Computed maximum atomic spin moments of crystals of four elements

I computed maximum atomic spin moments for 10 crystals of four elements with r2SCAN, using VASP 6.6.1. The results are in the table. I relaxed all crystal structures with PBE+U before these calculations. The mean atomic mass is not a calculated result. It follows from the formula.

\begin{tabular}{lrrr}
\hline
crystal & structure & mean atomic mass (u) & max. spin moment of an atom (μB) \\
\hline
Cs2Zn2Fe4O7 & P4\_2/mnm & 48.80 & 3.54 \\
SrNiAgF6 & P-31c & 40.91 & 1.85 \\
FeAg3P2O8 & C2/m & 40.67 & 4.21 \\
MnPdAs2O7 & C2/c & 38.47 & 4.55 \\
CsV2CoO7 & P2/c & 36.88 & 0.00 \\
SrCaMn4O8 & Immm & 33.96 & 3.57 \\
Zn3Cr8CoO16 & C222 & 33.11 & 2.87 \\
TiAl2Ni3O8 & Pmc2\_1 & 28.99 & 1.67 \\
KAlNiF6 & Imma & 26.53 & 1.77 \\
Li3Fe2CoO6 & C2/m & 23.95 & 4.10 \\
\hline
\end{tabular}

MnPdAs2O7 has the largest maximum atomic spin moment in the table, 4.55 μB. CsV2CoO7 has the smallest, 0.00 μB. Sorting by maximum atomic spin moment gives no clear order in the mean atomic mass. For Cs2Zn2Fe4O7 and SrCaMn4O8 the maximum atomic spin moment is almost equal (3.54 μB, 3.57 μB). Their mean atomic masses differ clearly, 48.80 u and 33.96 u. The 3 crystals that contain iron have a mean maximum atomic spin moment of 3.95 μB. The others average 2.33 μB.